Calculations with PBEsol, carried out in Quantum ESPRESSO, give the maximum shift of a host atom, defect formation energy, density of states near the Fermi level and outward shift of the neighbours of the 6 molybdenum vacancies listed below.

| crystal | crystal structure | defect | max. shift of a host atom (Å) | defect formation energy (eV) | DOS within 0.4 eV of the Fermi level (states/eV per atom) | mean outward shift of neighbours (Å) |
|---|---|---|---|---|---|---|
| ZrMo2 | cubic Laves | Mo vacancy, cell of 23 atoms | 0.11 | 3.470 | 0.86 | -0.110 |
| NbMo | Cmmm | Mo vacancy, −1.5% biaxial strain in the (100) plane, cell of 31 atoms | 0.07 | 3.532 | 0.76 | -0.031 |
| AlPtMo6 | Pm-3 | Mo vacancy, cell of 31 atoms | 0.15 | 3.216 | 0.75 | -0.016 |
| VMo3N4 | P-3m1 | Mo vacancy (site 1 of 2), cell of 31 atoms | 0.17 | 2.070 | 0.45 | 0.031 |
| MoP | WC type | Mo vacancy, +2.4% biaxial strain in the (0001) plane, cell of 35 atoms | 0.04 | 1.012 | 0.44 | -0.036 |
| Zn7Mo | Fm-3m | Mo vacancy, cell of 31 atoms | 0.02 | 2.221 | 0.41 | -0.012 |

At one end of the range lies the Mo vacancy in NbMo, with a defect formation energy of 3.532 eV. At the other lies the Mo vacancy in MoP, with 1.012 eV. In most cases, a crystal with a higher defect formation energy also has a higher density of states near the Fermi level. The Mo vacancy in NbMo and the Mo vacancy in ZrMo2 run against this tendency: the defect formation energy of the Mo vacancy in NbMo is higher (3.532 eV against 3.470 eV), yet its density of states near the Fermi level is lower (0.76 states/eV per atom against 0.86 states/eV per atom). The defects are neutral, and their energies are for atoms exchanged with the pure elements.